Calculations with PBE in GPAW give the band gaps of 10 crystals of space group P2_1/c that contain selenium, collected in the table below. The mean atomic mass is not a result of the calculations. It follows directly from the chemical formula.

| crystal | mean atomic mass (u) | band gap (eV) |
|---|---|---|
| CrSe2O6 | 33.99 | 0.00 |
| MnSe2O6 | 34.32 | 1.47 |
| SnSe2O6 | 41.41 | 3.29 |
| Na2ZnSe2 | 53.86 | 1.71 |
| SiPSe3 | 59.19 | 1.32 |
| GePSe3 | 68.10 | 1.39 |
| CsGaSe3 | 87.91 | 1.68 |
| PbPSe3 | 95.02 | 1.66 |
| CoAuSe4 | 95.30 | 0.00 |
| WSe3 | 105.19 | 0.56 |

Knowing the mean atomic mass of a crystal here says little about its band gap. In mean atomic mass, PbPSe3 and CoAuSe4 hardly differ (95.02 u and 95.30 u), yet the band gap of PbPSe3 is 1.66 eV while that of CoAuSe4 is 0.00 eV.